For 8 crystals that contain aluminium, we calculated the refractive index, maximum zone-centre phonon frequency without LO shift and birefringence with PBEsol, using VASP, and the results are collected in the table below. The mean atomic mass listed here is fixed by the formula and is therefore not an outcome of the calculations.

\begin{tabular}{lrrrr}
\hline
crystal & long-wavelength refractive index & max. phonon at Γ, no LO shift (cm⁻¹) & mean atomic mass (u) & birefringence, extraordinary less ordinary index \\
\hline
AlBiO3 (cubic perovskite) & 2.857 & 704.68 & 56.8 & 0.00 \\
LuAlO3 (R-3c) & 2.027 & 762.45 & 50.0 & -0.04 \\
Sr2TaAlO6 (I4/m) & 2.099 & 858.29 & 47.9 & 0.00 \\
MgAlGaO4 (R3m) & 1.876 & 706.37 & 26.4 & 0.00 \\
NaMg2AlSe4 (I-42m) & 2.181 & 358.90 & 51.8 & 0.02 \\
Al2GaB3N6 (P3m1) & 2.251 & 1205.19 & 20.0 & 0.02 \\
ScAl2N3 (P6\_3mc) & 2.357 & 809.95 & 23.5 & 0.00 \\
Mg2TaAlO6 (Fm-3m) & 2.113 & 963.57 & 35.3 & 0.00 \\
\hline
\end{tabular}

Of all the entries, Al2GaB3N6 reaches the highest maximum zone-centre phonon frequency without LO shift, 1205.19 cm⁻¹, whereas NaMg2AlSe4 shows the lowest, 358.90 cm⁻¹. As a rule, though not without exceptions, a higher mean atomic mass goes along with a lower maximum zone-centre phonon frequency without LO shift in this set. An exception is Sr2TaAlO6: its mean atomic mass is higher than that of MgAlGaO4 (47.9 u against 26.4 u), yet its maximum zone-centre phonon frequency without LO shift is higher (858.29 cm⁻¹ against 706.37 cm⁻¹).